## Calculated electron affinity, minimum direct gap and ionisation energy of single layers

The table below lists the electron affinity, minimum direct gap and ionisation energy of 11 single layers, which I calculated with revPBE+D3(BJ) in Quantum ESPRESSO. These values rest on structures that had already been relaxed, using PBE+D3(BJ) rather than the present method.

| crystal | electron affinity (eV) | minimum direct gap (eV) | ionisation energy (eV) |
|---|---|---|---|
| InTe | 3.66 | 1.77 | 5.37 |
| SnO | 2.19 | 3.27 | 5.32 |
| CdCl2 | 3.85 | 4.07 | 7.92 |
| Sb2Te3 | 4.00 | 0.86 | 4.79 |
| MgCl2 | 1.94 | 6.23 | 8.17 |
| GaS | 3.57 | 2.69 | 6.17 |
| TeO2 | 3.27 | 2.65 | 5.88 |
| Sb2Se3 | 4.66 | 0.91 | 5.30 |
| GaSe | 3.62 | 2.22 | 5.74 |
| Bi2Te2Se | 4.31 | 1.28 | 5.27 |
| InSe | 4.18 | 1.80 | 5.91 |

On the whole, crystals with a higher ionisation energy also have a larger minimum direct gap, though the rule is not strict. Compare InSe and SnO. The ionisation energy is 5.91 eV for InSe and 5.32 eV for SnO, the minimum direct gap 1.80 eV and 3.27 eV. Here the crystal with the higher ionisation energy has the smaller minimum direct gap, contrary to the trend. The ionisation energy hardly separates SnO from Sb2Se3, at 5.32 eV and 5.30 eV, while the minimum direct gap does, at 3.27 eV and 0.91 eV.